Screening crystals that contain mercury by effective electron mass and minimum direct gap

Here we give the effective electron mass and minimum direct gap for 9 crystals that contain mercury. These are calculated values, obtained with PBEsol in FLEUR. The mean atomic mass is not a calculated result. It follows directly from the chemical formula.

| crystal | mean atomic mass (u) | electron mass (mₑ) | minimum direct gap (eV) |
|---|---|---|---|
| MgHgS2 (P-4m2) | 72 | 0.1 | 1.1 |
| BeHgS2 (P-4m2) | 68 | 0.2 | 1.1 |
| CaHgF4 (Cmmm) | 53 | 0.6 | 2.5 |
| ZnHgS2 (P3m1) | 83 | 0.1 | 0.4 |
| Mg2HgSeS2 (P3m1) | 65 | 0.1 | 0.6 |
| ZnHgS2 (R3m) | 83 | 0.1 | 0.3 |
| HgF2 (fluorite) | 80 | 0.3 | 0.8 |
| HgPbSe2 (P3m1) | 141 | 0.1 | 0.6 |
| MgHgS2 (R3m) | 72 | 0.1 | 0.7 |

- Of all the crystals in the table, CaHgF4 has the largest minimum direct gap (2.5 eV) and ZnHgS2 (R3m) has the smallest minimum direct gap (0.3 eV).
- Where the minimum direct gap is larger, the effective electron mass is usually larger too.
- Compare MgHgS2 (P-4m2) and HgF2. The minimum direct gap of MgHgS2 (P-4m2) (1.1 eV) is larger than that of HgF2 (0.8 eV), but the effective electron mass of MgHgS2 (P-4m2) (0.1 mₑ) is smaller than that of HgF2 (0.3 mₑ).
- Mean minimum direct gap: 0.7 eV for the 6 crystals that contain sulfur, 1.3 eV for all others.